## Calculated mean nearest-neighbour distance, minimum direct gap and density for crystals that contain phosphorus

This page collects calculated values of mean nearest-neighbour distance, minimum direct gap and density for 11 crystals that contain phosphorus. All calculations were carried out in GPAW with MS2.

```
crystal            mean nearest-neighbour distance (Å)  minimum direct gap (eV)  density (g/cm³)
BaLiP (P-6m2)                                     2.83                    0.955              3.9
Al4Sb2AsP (I-42m)                                 2.48                    1.086              3.8
AlInAsP (P3m1)                                    2.48                    1.261              4.3
Al2AsP (P-4m2)                                    2.40                    1.834              3.1
CsK2P (Heusler)                                   3.51                    1.782              3.0
BP (R-3m)                                         1.86                    2.901              3.0
BP (wurtzite)                                     1.95                    3.472              3.0
AlSiP (P3m1)                                      2.33                    2.435              2.3
GaP (R-3m)                                        2.30                    1.599              4.0
GaP (wurtzite)                                    2.38                    1.778              4.0
Al3AsP2 (P3m1)                                    2.38                    2.877              2.8
```

Taken as a whole, the entries with a larger minimum direct gap show a lower density in most cases. A case that does not fit is the comparison of BP (wurtzite) (minimum direct gap 3.472 eV, density 3.0 g/cm³) with AlSiP (minimum direct gap 2.435 eV, density 2.3 g/cm³), where the larger minimum direct gap is accompanied by a higher density.

CsK2P and GaP (wurtzite) have nearly the same minimum direct gap (1.782 eV and 1.778 eV) but clearly different densities (3.0 g/cm³ and 4.0 g/cm³). The densities range from 2.3 g/cm³ for AlSiP to 4.3 g/cm³ for AlInAsP.